### Crystals of two elements compared by density and longitudinal speed of sound

For 7 crystals of two elements, the density and longitudinal speed of sound given here were computed with MACE-MPA-0, using MACE.

| crystal | density (g/cm³) | longitudinal speed of sound (km/s) |
|---|---|---|
| Al3Fe (Cu3Au type) | 4.063 | 7.0 |
| Ni4Re (I4/m) | 11.965 | 5.9 |
| Fe4Pd (R-3m) | 8.594 | 5.3 |
| Co3Pd2 (I4/mmm) | 10.007 | 5.3 |
| Zr7Co6 (R-3m) | 7.674 | 5.0 |
| Cu4Pt (R-3m) | 11.483 | 4.5 |
| NiSn2 (P-3m1) | 7.777 | 3.2 |

The highest density in the set belongs to Ni4Re (11.965 g/cm³), and the lowest belongs to Al3Fe (4.063 g/cm³). Plotted against each other, the longitudinal speed of sound and the density of these crystals scatter without a clear trend.